### Worked example: lattice thermal conductivity at 300 K, refractive index and longitudinal speed of sound of crystals that contain nitrogen

The lattice thermal conductivity at 300 K, refractive index and longitudinal speed of sound of 18 crystals that contain nitrogen were calculated with PBEsol. The program was VASP 6.6.1. The results are in the table.

```
crystal     structure  lattice thermal conductivity at 300 K (W/(m K))  long-wavelength refractive index  longitudinal speed of sound (km/s)
MgSnN2           R-3m                                            16.68                             2.581                               7.275
LuSc3N4         P-43m                                            33.95                             2.597                               6.254
InBN2           I-42d                                            26.86                             2.657                               7.675
YInN2           P-4m2                                            39.52                             2.699                               5.382
Sc2InN3         P-3m1                                            11.97                             3.090                               7.928
BNO4              I-4                                            71.02                             1.820                               9.072
Sc2Ga3InN6      P-3m1                                             6.21                             3.034                               7.338
SiGe5N8          R-3m                                            48.25                             2.561                               8.846
YScIn2N4          R3m                                             6.97                             3.149                               6.891
ScAlGa2N4       P-4m2                                            59.83                             2.443                               7.601
ScAl2Ga3N6      P-4m2                                            59.95                             2.391                               7.811
YAlN2            P3m1                                            22.62                             2.501                               6.745
LuScIn2N4        P2/m                                             9.41                             3.018                               6.211
YScInN3          P3m1                                             8.69                             3.066                               7.171
BN           wurtzite                                           714.32                             2.155                              16.090
ScAlIn2N4        P2/m                                             5.65                             2.942                               7.373
YSc2InN4         R-3m                                             9.42                             3.192                               7.717
Zr3Ge3N8         R-3m                                             5.61                             3.063                               7.117
```

Sort the crystals by refractive index. The lattice thermal conductivity at 300 K then mostly falls. So a higher refractive index tends to mean a lower lattice thermal conductivity at 300 K. The trend fails for Sc2InN3 and ScAlIn2N4. Their refractive index values are 3.090 and 2.942. Their lattice thermal conductivity at 300 K values are 11.97 W/(m K) and 5.65 W/(m K). The lattice thermal conductivity at 300 K of Sc2InN3 is higher, although its refractive index is higher. Likewise, YSc2InN4 does not follow the trend when set beside Sc2Ga3InN6. It has a higher refractive index (3.192 against 3.034). Yet its lattice thermal conductivity at 300 K is higher (9.42 W/(m K) against 6.21 W/(m K)). Take the 3 crystals that contain boron. Their refractive index is 2.211 on average. The remaining crystals average 2.822. The refractive index ranges from 1.820 for BNO4 to 3.192 for YSc2InN4.